# Comparing maximum atomic spin moment and maximum gap near the Fermi level across selenium-doped crystals

Here we look at 8 selenium-doped crystals. For each one the table gives maximum atomic spin moment and maximum gap near the Fermi level, calculated with PBE using CP2K 2026.2. The crystal structures were relaxed beforehand with PBEsol, a different method from the one used for these values.

| crystal | crystal structure | defect | max. spin moment of an atom (μB) | max. gap near the Fermi level (eV) |
|---|---|---|---|---|
| MnS | R-3m | Se-doped, cell of 28 atoms | 4.41 | 0.7 |
| CsI3 | Pnma | Se-doped, cell of 32 atoms | 0.34 | 1.2 |
| Cs2IBr | P4/mmm | Se-doped, cell of 32 atoms | 0.98 | 2.9 |
| LiBrO4 | – | Se-doped, sheet, cell of 24 atoms | 0.25 | 3.0 |
| Cs2YAgCl6 | Fm-3m | Se-doped, cell of 30 atoms | 0.83 | 3.1 |
| LiI | wurtzite | Se-doped, cell of 36 atoms | 0.82 | 3.7 |
| LiCl | Immm | Se-doped, +1.6% biaxial strain in the (110) plane, cell of 32 atoms | 0.84 | 4.6 |
| CaF2 | fluorite | Se-doped, cell of 24 atoms | 0.80 | 4.8 |

Put the maximum atomic spin moment column next to the maximum gap near the Fermi level column and no pattern appears. In this set there is no clear link between them.